## A table of band gap and maximum atomic spin moment for crystals that contain lanthanum

This table covers 11 crystals that contain lanthanum. The band gap and maximum atomic spin moment shown for each were computed with HSE06, and the runs were done in the unnamed plane-wave code.

| crystal | band gap (eV) | max. spin moment of an atom (μB) |
|---|---|---|
| La2MnNiO6 (R-3) | 2.9 | 2.82 |
| La2InFeO6 (R-3) | 3.4 | 4.17 |
| La2MgMnO6 (R-3) | 4.0 | 2.70 |
| La2NiSe4 (I4/mmm) | 1.3 | 1.31 |
| La2MnZnO6 (R-3) | 3.4 | 2.73 |
| La2TiInO6 (R-3) | 2.4 | 0.73 |
| La2MnCdO6 (R-3) | 3.4 | 2.76 |
| Ba2LaRuO6 (P-1) | 2.2 | 1.89 |
| La2NiO4 (I4/mmm) | 2.6 | 1.65 |
| La2MoO2 (I4/mmm) | 0.0 | 4.32 |
| CaLa2MnO6 (R-3) | 4.3 | 2.75 |

The band gap spans from 0.0 eV for La2MoO2 to 4.3 eV for CaLa2MnO6. Sorting the crystals by maximum atomic spin moment does not put them in any recognizable order of band gap. Crystals that contain manganese, 5 in this table, average 3.6 eV in band gap, while the others average 2.0 eV.